### Table of band gap and energy above the bulk for sheets that contain antimony

The table lists the band gap and energy above the bulk of 11 sheets that contain antimony, calculated with rev-vdW-DF2 in VASP 6.6.1.

```json
[
  {"crystal": "ScGe2SbS5", "form": "single layer", "band gap (eV)": 0.89, "energy above the bulk (J/m²)": 0.367},
  {"crystal": "InSbTe2Se", "form": "3 layers", "band gap (eV)": 0.00, "energy above the bulk (J/m²)": 0.361},
  {"crystal": "Ge2Sb4Te5S3", "form": "2 layers", "band gap (eV)": 0.00, "energy above the bulk (J/m²)": 0.434},
  {"crystal": "BiSbTe2S", "form": "single layer", "band gap (eV)": 1.02, "energy above the bulk (J/m²)": 0.376},
  {"crystal": "ScSb3Te2Se4", "form": "single layer", "band gap (eV)": 0.86, "energy above the bulk (J/m²)": 0.374},
  {"crystal": "NbSbSe4", "form": "single layer", "band gap (eV)": 0.00, "energy above the bulk (J/m²)": 0.304},
  {"crystal": "BiSbTe3", "form": "2 layers", "band gap (eV)": 0.44, "energy above the bulk (J/m²)": 0.369},
  {"crystal": "VSbS4", "form": "single layer", "band gap (eV)": 0.00, "energy above the bulk (J/m²)": 0.306},
  {"crystal": "Sb2TeSe2", "form": "2 layers", "band gap (eV)": 0.33, "energy above the bulk (J/m²)": 0.392},
  {"crystal": "Ge2Sb4Te5Se3", "form": "2 layers", "band gap (eV)": 0.00, "energy above the bulk (J/m²)": 0.483},
  {"crystal": "Ni2SbTe2", "form": "single layer", "band gap (eV)": 0.00, "energy above the bulk (J/m²)": 0.523}
]
```

No crystal here exceeds Ni2SbTe2 in energy above the bulk, and none falls below NbSbSe4. The table shows no clear relation between energy above the bulk and band gap. ScGe2SbS5 and InSbTe2Se have nearly the same energy above the bulk, 0.367 J/m² and 0.361 J/m², but clearly different band gap: 0.89 eV against 0.00 eV.